For 8 crystals of space group I-4m2, the minimum direct gap, minimum optical phonon frequency and maximum zone-centre phonon frequency without LO shift were computed with LDA in SIESTA 5.4.2, and the results appear in the table.

```
crystal    minimum direct gap (eV)  min. optical phonon at Γ (cm⁻¹)  max. phonon at Γ, no LO shift (cm⁻¹)
YSc2InN4                      0.59                            142.5                                   522
Al3AsP2                       1.76                            102.3                                   445
Al3As2P                       1.74                             91.1                                   433
SiGe2                         0.51                             79.4                                   407
MgZn2SeS2                     2.14                             64.2                                   382
ZnCd2SeS2                     1.09                             38.7                                   310
Zn2CdTe3                      1.13                             29.0                                   203
Cd3Te2Se                      0.55                             18.4                                   189
```

The minimum direct gap ranged from 0.51 eV for SiGe2 to 2.14 eV for MgZn2SeS2. There was no obvious pattern connecting the maximum zone-centre phonon frequency without LO shift to the minimum direct gap in this set.